## Calculated density, mean nearest-neighbour distance and effective electron mass of crystals of three elements

Calculations with PBE+D3(BJ)-ATM in the unnamed code gave density, mean nearest-neighbour distance and effective electron mass for 6 crystals of three elements. The results are listed below. The column for mean atomic mass is not a result of the calculations. It is taken from the formula.

| crystal | density (g/cm³) | mean nearest-neighbour distance (Å) | mean atomic mass (u) | electron mass (mₑ) |
|---|---|---|---|---|
| NaLiSe2 (P3m1) | 3.617 | 2.65 | 46.97 | 0.205 |
| In2SeS (P-3m1) | 5.041 | 2.60 | 85.17 | 0.103 |
| NaLiS2 (P3m1) | 2.099 | 2.44 | 23.51 | 0.499 |
| ScInN2 (P4/mmm) | 6.471 | 2.28 | 46.95 | 0.109 |
| Sc3InN4 (P-6m2) | 4.648 | 2.14 | 38.21 | 0.259 |
| NaLiO2 (P3m1) | 2.484 | 1.90 | 15.48 | 0.774 |

A larger effective electron mass mostly goes with a lower mean atomic mass. NaLiSe2 and ScInN2 break the trend. The effective electron mass is larger for NaLiSe2 (0.205 mₑ) than for ScInN2 (0.109 mₑ). The mean atomic mass is higher for NaLiSe2 (46.97 u) than for ScInN2 (46.95 u).